### Crystals of space group P4/mmm that contain phosphorus, calculated volume per atom and density

Calculated values (MACE-MPA-0, MACE) of the volume per atom and density for 8 crystals of space group P4/mmm that contain phosphorus follow. The mean atomic mass column follows directly from each formula.

```
crystal	volume per atom (Å³)	density (g/cm³)	mean atomic mass (u)
B2PN	8.644	3.20	16.65
Ti2PN	12.351	4.73	35.18
GaPd5P	15.154	9.91	90.40
ScAl2GaP4	17.103	3.55	36.57
ScGaP2	18.358	3.99	44.16
ZrZn4Sb2P2	22.313	5.44	73.13
ZrZn4Bi2P2	23.314	6.59	92.52
Ba3ZnP2O	31.125	4.23	79.33
```

Of all entries, Ba3ZnP2O has the largest volume per atom, at 31.125 Å³, and B2PN the smallest, at 8.644 Å³. Where the volume per atom is larger, the mean atomic mass is mostly higher too. ScGaP2 goes against this: its volume per atom is larger than that of GaPd5P (18.358 Å³ against 15.154 Å³), yet its mean atomic mass is lower (44.16 u against 90.40 u). For the 3 crystals that contain zinc, the mean volume per atom is 25.584 Å³, against 14.322 Å³ for the others.

Calculations of this kind do not show whether all of these crystals can be made. Some exist only on paper.